The volume per atom, density and minimum direct gap of crystals that contain niobium

Below you will find 10 crystals that contain niobium. Their volume per atom, density and minimum direct gap were calculated with HSE06, and the unnamed code was the program used. Only the mean atomic mass is not calculated here. It is simply derived from the formula of each crystal.

| crystal | volume per atom (Å³) | density (g/cm³) | mean atomic mass (u) | minimum direct gap (eV) |
|---|---|---|---|---|
| NbAuN2 (R-3m) | 13.238 | 9.97 | 79 | 0.7 |
| LuNbO4 (I4_1/a) | 11.934 | 7.70 | 55 | 5.6 |
| NbBiO4 (I4_1/a) | 13.353 | 7.58 | 61 | 4.4 |
| NbInO4 (P2/c) | 12.013 | 6.26 | 45 | 5.0 |
| YNbO4 (I4_1/a) | 12.312 | 5.53 | 41 | 5.7 |
| BaNb6O16 (Amm2) | 13.045 | 5.26 | 41 | 3.8 |
| CsNbO3 (P4mm) | 18.102 | 5.02 | 55 | 3.9 |
| KNbO3 (P4mm) | 12.967 | 4.61 | 36 | 3.9 |
| MgNb2O6 (C2/m) | 12.361 | 4.57 | 34 | 5.6 |
| NbAlO4 (C2/m) | 11.671 | 4.36 | 31 | 5.5 |

As a general pattern, the minimum direct gap tends to be smaller where the volume per atom is larger. Some crystals may not follow it. Exceptions do occur, such as YNbO4 compared with NbAlO4. With 12.312 Å³ against 11.671 Å³, YNbO4 has the larger volume per atom, but its minimum direct gap (5.7 eV) is larger than that of NbAlO4 (5.5 eV).